# Crystals that contain oxygen: band gaps

This table holds calculated band gaps for 9 crystals that contain oxygen. The method was optB88-vdW, and the program was Quantum ESPRESSO. Before these calculations, all structures had been relaxed with PBE. The mean atomic masses are fixed by the formulas and were not calculated.

```
crystal           band gap (eV)  mean atomic mass (u)
HfO2 (P2_1/c)             4.083                  70.2
La2O3 (Ia-3)              3.458                  65.2
TaAlO4 (Cmmm)             1.912                  45.3
SrTi2PbO6 (P4mm)          1.770                  48.7
GaInO3 (R3c)              1.444                  46.5
WO3 (P2_1/c)              1.237                  58.0
MgZn3O4 (P3m1)            1.181                  35.6
MgZn5O6 (Cm)              1.097                  37.3
ZnO (wurtzite)            0.746                  40.7
```

Crystals with a higher mean atomic mass mostly have a larger band gap as well. WO3 and TaAlO4 go against this tendency. The mean atomic mass of WO3 is 58.0 u and that of TaAlO4 is 45.3 u, but the band gap of WO3, 1.237 eV, is smaller than that of TaAlO4, 1.912 eV.

Band gap ranges from 0.746 eV for ZnO to 4.083 eV for HfO2. The 3 crystals that contain zinc have a mean band gap of 1.008 eV, the others one of 2.317 eV.